We computed volume per atom and density with PBE in VASP 6.6.1 for 7 crystals of space group Im-3m that contain carbon, and the table gives the results. The mean atomic mass simply comes from the formula and is not an output of the calculations. Keep in mind that volumes from PBE tend to be slightly larger than measured ones, which makes the densities slightly too low.

```
crystal  mean atomic mass (u)  volume per atom (Å³)  density (g/cm³)
C4N                      12.4                  7.38              2.8
SiC4                     15.2                  8.39              3.0
Si3C4                    18.9                  9.50              3.3
WC4                      46.4                 11.20              6.9
IrC3                     57.1                  8.96             10.6
Os4C                    154.6                 14.13             18.2
W6C                     159.3                 18.50             14.3
```

If you compare crystals two at a time, the one with the larger volume per atom mostly also has the higher mean atomic mass. The tendency does not hold for Si3C4 compared with IrC3. Although the volume per atom of Si3C4 is larger, at 9.50 Å³ against 8.96 Å³, its mean atomic mass of 18.9 u is lower than the 57.1 u of IrC3. Looking at the volume per atom, W6C sits at the top with 18.50 Å³, while C4N is at the bottom with 7.38 Å³.